# Lattice parameter a and formation energy for a set of crystals of space group P-4m2

This table lists 7 crystals of space group P-4m2 with their lattice parameter a and formation energy. All values were calculated with rVV10 in VASP.

| crystal | a (Å) | formation energy (eV/atom) |
|---|---|---|
| TaW7 | 5.14 | 0.0669 |
| Pb2TeO | 5.11 | -0.1697 |
| ZnCoTe2 | 4.14 | -0.0058 |
| ZnCoSe2 | 4.03 | -0.1931 |
| ZnCoS2 | 3.96 | -0.3687 |
| ZrHfN2F2 | 3.68 | -2.4980 |
| HfMoN2F2 | 3.64 | -1.7006 |

Crystals with a higher formation energy mostly have a larger lattice parameter a as well, though the rule does not hold for every pair. Against this tendency, ZnCoTe2 has a higher formation energy than Pb2TeO (-0.0058 eV/atom against -0.1697 eV/atom) but a smaller lattice parameter a (4.14 Å against 5.11 Å). In the series ZnCoS2 3.96 Å, ZnCoSe2 4.03 Å, ZnCoTe2 4.14 Å, only one element changes, moving down its group, and the lattice parameter a rises step by step.